The table covers 7 crystals of space group F-43m. Its columns give the Fermi velocity and degree of spin polarisation near the Fermi level, computed with PBEsol in SIESTA. Mean atomic mass comes from the chemical formula alone. No calculation was needed for it.

```
crystal,mean atomic mass (u),mean Fermi velocity (×10⁵ m/s),degree of spin polarisation (%)
Mn2FePt,90.2,1.79,41.17
InCoNiCu,74.0,2.09,67.04
CuAgRhRu,93.8,2.18,18.35
FeCoNi2,58.0,2.30,68.36
Fe2NiSi,49.6,2.89,49.83
FePd2Pt,115.9,3.05,18.94
AlCoAgPt,97.2,3.12,47.95
```

- On the whole, a crystal with a higher degree of spin polarisation near the Fermi level has a lower mean atomic mass. This is a tendency, not a law.
- InCoNiCu is an exception. Its degree of spin polarisation near the Fermi level is higher than that of Fe2NiSi (67.04 % against 49.83 %). Yet its mean atomic mass is higher: 74.0 u against 49.6 u.
- The mean degree of spin polarisation near the Fermi level is 61.74 % for the 3 crystals that contain nickel, and 31.60 % for the rest.
- FeCoNi2 has the highest degree of spin polarisation near the Fermi level in the table, at 68.36 %. CuAgRhRu has the lowest degree of spin polarisation near the Fermi level, at 18.35 %.